### Crystals of space group P-6m2 that contain selenium: lattice parameter a and density from calculation

Using SIESTA 5.4.2, the lattice parameter a and density of the 10 crystals of space group P-6m2 that contain selenium collected in this table were computed with vdW-DF-C09.

| crystal | a (Å) | density (g/cm³) |
|---|---|---|
| AlGaIn2Se6 | 4.209 | 5.4 |
| CdPbTeSe | 4.984 | 5.8 |
| Al2SeS | 3.660 | 3.0 |
| TaNbW2Se8 | 3.364 | 8.5 |
| CdSnTeSe | 4.941 | 5.1 |
| VWTe2Se2 | 3.402 | 8.1 |
| WMoTe2Se2 | 3.404 | 8.6 |
| NbCoSe4 | 3.420 | 6.6 |
| WMoSe4 | 3.296 | 8.2 |
| CdGeTeSe | 4.681 | 4.8 |

In most cases, a higher density goes together with a smaller lattice parameter a. Compared with Al2SeS, CdPbTeSe has a higher density (5.8 g/cm³ vs. 3.0 g/cm³) and still a larger lattice parameter a (4.984 Å vs. 3.660 Å), contrary to the trend.